**Point defects in crystals that contain tungsten, computed change in volume per atom and distance to the site's neighbours**

The table lists the change in volume per atom and distance to the site's neighbours of 8 point defects in crystals that contain tungsten, calculated with r2SCAN+rVV10 in the unnamed plane-wave code.

\begin{tabular}{lrrrr}
\hline
crystal & crystal structure & defect & change in volume (\%) & mean distance to neighbours (Å) \\
\hline
WTe2 & P6\_3/mmc & Sn-doped, cell of 24 atoms & -0.54 & 2.89 \\
WMo3Te7Se & P3m1 & 14.3\% Sb & -1.69 & 2.77 \\
Nb2W & P-3m1 & Mn-doped, +1\% biaxial strain in the (0001) plane, cell of 27 atoms & -0.52 & 2.77 \\
WMoSe4 & P-6m2 & Cl-doped, cell of 24 atoms & -0.95 & 2.51 \\
WMoSe2S2 & Pm & P-doped, cell of 24 atoms & -0.66 & 2.41 \\
W2TeSe3 & P3m1 & P-doped, cell of 24 atoms & -1.53 & 2.41 \\
TaWO4 & P-42\_1m & F-doped, cell of 24 atoms & 0.99 & 2.22 \\
Re3WO12 & Pmm2 & 8.33\% N & -0.74 & 1.69 \\
\hline
\end{tabular}

No trend links the distance to the site's neighbours to the change in volume per atom among the listed crystals. WMo3Te7Se with 14.3% Sb sits at the bottom in change in volume per atom with -1.69 %. F-doped TaWO4 sits at the top with 0.99 %. Mean change in volume per atom: -1.21 % for the 4 crystals that contain selenium, -0.20 % for the rest.